Listed below are 9 crystals of space group Pm together with their band gaps. These quantities were computed with LDA, and the calculations were run in Quantum ESPRESSO 7.5. Prior to these calculations, the structures were relaxed with PBE+D3(BJ). Of the quantities listed, the mean atomic mass alone is taken from the formula and not from the calculations.

```
crystal      mean atomic mass (u)  band gap (eV)
HfSn3Se5S3                  85.47            0.0
Ga4Te2SeS                   80.64            0.3
Al4Te2SeS                   59.27            0.9
Mo4Te3Se2S3                 85.06            0.5
In4Te2SeS                  103.19            0.2
WMo3Se3S5                   72.41            0.7
Mo4Te5S3                    93.17            0.0
TaInSe2S2                   86.31            0.0
ZrHf3Se4S4                  89.23            0.3
```

The table shows a tendency for the band gap to decrease as the mean atomic mass increases, such that crystals with a higher mean atomic mass mostly have a smaller band gap. One deviation concerns In4Te2SeS and HfSn3Se5S3. The mean atomic mass is higher for In4Te2SeS, at 103.19 u against 85.47 u, but the band gap of In4Te2SeS, 0.2 eV, is larger than that of HfSn3Se5S3, 0.0 eV.